### Density, bulk modulus and Young's modulus for crystals that contain arsenic

Listed are 7 crystals that contain arsenic with their density, bulk modulus and Young's modulus, all computed at the MACE-MPA-0+D3(BJ) level in MACE 0.3.16.

| crystal | density (g/cm³) | bulk modulus (GPa) | Young's modulus (GPa) |
|---|---|---|---|
| InAs (zinc blende) | 5.48 | 58 | 54 |
| GaIn5As6 (Pm) | 5.45 | 58 | 57 |
| GaIn4As5 (Imm2) | 5.45 | 59 | 59 |
| AlGaIn2Sb3As (Pm) | 5.30 | 52 | 56 |
| AlInBAs2P (C222_1) | 4.49 | 77 | 81 |
| Al6SbAs3P2 (Cm) | 3.49 | 88 | 96 |
| Li6AsPO8 (Pm) | 2.82 | 77 | 105 |

- As a rule, the Young's modulus is lower where the density is higher.
- GaIn4As5 is an exception: its density is higher than that of AlGaIn2Sb3As (5.45 g/cm³ against 5.30 g/cm³), yet its Young's modulus is higher (59 GPa against 56 GPa).
- The Young's modulus ranges from 54 GPa for InAs to 105 GPa for Li6AsPO8.

Whether each of these crystals can be made is not settled by such calculations, and some are known only on paper.